I calculated the density and volume per atom of 9 crystals of space group R3m with PET-OMat-S, using UPET, and the values are collected in the table below.

\begin{tabular}{lrr}
\hline
crystal & density (g/cm³) & volume per atom (Å³) \\
\hline
Y2HgP2Br2 & 4.7 & 30.349 \\
AlIn3As2P2 & 4.6 & 26.450 \\
SiGe3Sn3C & 5.3 & 23.903 \\
Si7Ge2C & 3.1 & 18.914 \\
Zr2Si3Ge3C2 & 4.7 & 17.824 \\
Ti2AlNi2P & 5.1 & 14.693 \\
LaZnFeO4 & 5.4 & 14.131 \\
Nb3AlCo8 & 8.6 & 12.465 \\
Ti3Co8Mo & 8.1 & 12.142 \\
\hline
\end{tabular}

Nb3AlCo8 comes out on top in density at 8.6 g/cm³, while Si7Ge2C sits at the bottom with 3.1 g/cm³. There is a loose tendency for crystals with a larger volume per atom to have a lower density. One case that goes against this is Y2HgP2Br2 and Si7Ge2C: Y2HgP2Br2 has the larger volume per atom of the two (30.349 Å³ against 18.914 Å³), yet its density of 4.7 g/cm³ is higher than the 3.1 g/cm³ of Si7Ge2C. Y2HgP2Br2 has the larger volume per atom, yet it is denser than Si7Ge2C. This comes from its heavier atoms, with a mean atomic mass of 85.74 u compared with 35.39 u. For the 3 crystals that contain germanium I get a mean density of 4.4 g/cm³, against 6.1 g/cm³ for all the others.

One caveat: calculations of this sort cannot confirm that every crystal here can be made, and some are only known on paper.